The table lists the ionisation energy, minimum direct gap and electron affinity of 10 sheets that contain tellurium, calculated with r2SCAN+rVV10 in VASP. All structures used here had first been relaxed with rev-vdW-DF2.

| crystal | form | ionisation energy (eV) | minimum direct gap (eV) | electron affinity (eV) |
|---|---|---|---|---|
| FePTe3 | single layer | 5.1 | 0.51 | 4.76 |
| PbSb2Te4 | 2 layers | 4.8 | 0.52 | 4.33 |
| SnBiSbTe4 | 2 layers | 4.9 | 0.56 | 4.31 |
| GeSnBi4Te8 | 2 layers | 5.1 | 0.75 | 4.30 |
| Sn2TeSe | 2 layers | 4.4 | 0.83 | 3.54 |
| Sn2BiSb3Te8 | single layer | 5.0 | 0.91 | 4.21 |
| PbBi2Te4 | parallel, Te over Bi | 5.3 | 0.99 | 4.32 |
| Sb4Te5Se | single layer | 5.1 | 1.00 | 4.29 |
| WTe2 | 3 layers | 4.8 | 1.14 | 3.74 |
| MoTe2 | turned 180°, Te over a hollow | 5.0 | 1.19 | 3.86 |

The minimum direct gap ranges from 0.51 eV for FePTe3 to 1.19 eV for MoTe2. As a tendency, the electron affinity is smaller in those crystals whose minimum direct gap is larger. Compare Sb4Te5Se and Sn2TeSe: the first has the larger minimum direct gap, 1.00 eV against 0.83 eV, but its electron affinity is larger, 4.29 eV against 3.54 eV. The tendency also fails for PbBi2Te4 and GeSnBi4Te8. Of the two, PbBi2Te4 has the larger minimum direct gap, at 0.99 eV against 0.75 eV, while its electron affinity (4.32 eV) is larger than that of GeSnBi4Te8 (4.30 eV).